### Crystals that contain zinc: computed net spin moments per atom

Using VASP with r2SCAN, the net spin moments per atom were calculated for 10 crystals that contain zinc, and the table below gives the values. All calculations start from structures relaxed earlier with PBE+U. Derived from the formula alone, the mean atomic mass is not a calculated result.

| crystal | structure | net moment per atom (μB) | mean atomic mass (u) |
|---|---|---|---|
| V2Zn2Hg2O9 | P-3c1 | 0.00 | 51.85 |
| ZnFeCoO4 | P4_122 | 0.00 | 34.88 |
| K2Zn2Co4O7 | P4_2/mnm | 0.00 | 37.11 |
| Cs2Zn2Co4O7 | P4_2/mnm | 0.00 | 49.62 |
| Zn2FeO3 | C2/c | 0.00 | 39.10 |
| VZnCdO4 | P4_322 | 0.14 | 41.82 |
| ZnNiSi2O6 | C2/c | 0.20 | 27.62 |
| V2Zn2CoO8 | C2/c | 0.23 | 32.27 |
| Mn2ZnCo2O8 | C2 | 0.54 | 32.39 |
| VZnFeO4 | Cmcm | 0.71 | 33.74 |

Close in mean atomic mass (32.27 u and 32.39 u), the crystals V2Zn2CoO8 and Mn2ZnCo2O8 are far apart in net spin moment per atom, at 0.23 μB and 0.54 μB. A tendency can be seen for the net spin moment per atom to be smaller in crystals whose mean atomic mass is higher. Against this trend, VZnCdO4 has a higher mean atomic mass than ZnFeCoO4 (41.82 u and 34.88 u), but a net spin moment per atom that is larger, 0.14 μB as opposed to 0.00 μB.